The table lists 13 films with (110) faces with their mean nearest-neighbour distance and surface energy. All values were calculated with EAM in LAMMPS.

\begin{tabular}{lrrrr}
\hline
crystal & crystal structure & film & mean nearest-neighbour distance (Å) & surface energy (J/m²) \\
\hline
WMo(110) & CsCl type & 13.3 Å & 2.72 & 2.39 \\
WMo3(110) & P4/mmm & 8.9 Å & 2.71 & 2.28 \\
Ru(110) & fcc & 16.0 Å & 2.70 & 2.90 \\
W6Mo(110) & C2/m & 8.7 Å & 2.69 & 2.82 \\
CuAu(110) & P4/mmm & 12.1 Å & 2.65 & 1.42 \\
NiAg2Pd(110) & Pmmm & 9.1 Å & 2.64 & 1.15 \\
CoAu(110) & P4/mmm & 7.8 Å & 2.62 & 1.41 \\
Pd(110) & fcc & 4.1 Å & 2.56 & 1.48 \\
CoNiCu2(110) & Pmmm & 8.1 Å & 2.49 & 1.66 \\
CoNi2Cu(110) & Pmm2 & 6.0 Å & 2.48 & 1.73 \\
Pt(110) & fcc & 4.2 Å & 2.47 & 1.71 \\
Co(110) & fcc & 11.2 Å & 2.45 & 2.60 \\
Al2CoNi(110) & P4/mmm & 4.0 Å & 2.45 & 2.57 \\
\hline
\end{tabular}

The data give no clear trend between the mean nearest-neighbour distance and the surface energy. The surface energy is highest for Ru(110) (2.90 J/m²) and lowest for NiAg2Pd(110) (1.15 J/m²). The 3 crystals that contain molybdenum have a mean surface energy of 2.50 J/m². The others have a mean of 1.86 J/m².